This table brings together 16 crystals of space group Immm and their minimum direct gap, density and mean nearest-neighbour distance. The numbers come from LAK calculations run in VASP 6.6.1. The mean atomic mass is fixed by the formula, so it is not a calculated result like the rest.

| crystal | minimum direct gap (eV) | density (g/cm³) | mean atomic mass (u) | mean nearest-neighbour distance (Å) |
|---|---|---|---|---|
| Y2ScN3 | 1.2 | 5.25 | 44.13 | 2.3664 |
| ScIn2N3 | 1.9 | 6.96 | 52.77 | 2.3011 |
| YSc4N5 | 1.1 | 4.54 | 33.88 | 2.2705 |
| Sr2PdO3 | 1.0 | 5.82 | 54.94 | 2.1992 |
| ScGa2N3 | 2.4 | 6.04 | 37.74 | 2.1235 |
| Ca2PdO3 | 1.1 | 4.76 | 39.10 | 2.1099 |
| ScAl2N3 | 2.9 | 4.10 | 23.49 | 2.0458 |
| Li2PdO2 | 2.2 | 4.72 | 30.46 | 1.9723 |
| CuBiO2 | 1.1 | 7.28 | 76.13 | 1.9369 |
| Hf3SiO8 | 3.4 | 8.42 | 57.63 | 1.9161 |
| ZrHfSi2O8 | 2.3 | 6.09 | 37.82 | 1.8500 |
| HfSi2SnO8 | 3.6 | 6.61 | 40.11 | 1.8415 |
| HfTiSi2O8 | 1.9 | 5.84 | 34.21 | 1.8373 |
| HfSi2GeO8 | 3.3 | 6.35 | 36.27 | 1.8292 |
| Si2GeSnO8 | 3.4 | 5.56 | 31.29 | 1.8262 |
| Si3SnO8 | 4.7 | 5.11 | 27.58 | 1.8010 |

As a rule of thumb, the minimum direct gap tends to be smaller where the mean nearest-neighbour distance is larger. There are exceptions. Not every crystal fits, though. ScAl2N3 has a larger mean nearest-neighbour distance than HfTiSi2O8 (2.0458 Å against 1.8373 Å), yet a larger minimum direct gap (2.9 eV against 1.9 eV).